## Values of substitution energy and change in volume per atom for hafnium-doped crystals

The following 8 hafnium-doped crystals are shown with substitution energy and change in volume per atom. The calculations used r2SCAN+D3(BJ) and were run in VASP.

| crystal | crystal structure | defect | substitution energy (eV) | change in volume (%) |
|---|---|---|---|---|
| ZrMoS4 | R3m | Hf-doped, cell of 24 atoms | -0.098 | -0.2 |
| TiS3 | P2_1/m | Hf-doped, cell of 32 atoms | -0.912 | 1.4 |
| BiSI | Pnma | Hf-doped, cell of 24 atoms | -1.528 | 1.5 |
| ZrPt2Se6 | P-3m1 | Hf-doped, cell of 36 atoms | 0.049 | 0.1 |
| ZrTiTeSe3 | Pm | Hf-doped, cell of 24 atoms | -0.769 | 1.9 |
| ZrTe2 | CdI2 type | Hf-doped, cell of 27 atoms | 0.229 | 0.0 |
| ScAgP2S6 | P-31c | Hf-doped, cell of 40 atoms | 1.863 | -0.2 |
| ZrCl3 | P6_3/mcm | Hf-doped, cell of 24 atoms | 0.230 | -0.5 |

The change in volume per atom and the substitution energy tend to run opposite. A larger change in volume per atom usually comes with a lower substitution energy. This does not hold for Hf-doped ZrTe2 and Hf-doped ZrMoS4. Hf-doped ZrTe2 has the larger change in volume per atom of the two, 0.0 % against -0.2 %. Its substitution energy of 0.229 eV is higher than the -0.098 eV of Hf-doped ZrMoS4. At 1.863 eV, the substitution energy of Hf-doped ScAgP2S6 is the highest here. The substitution energy of Hf-doped BiSI, -1.528 eV, is the lowest.

The defects are neutral. Their energies are for atoms exchanged with the pure elements.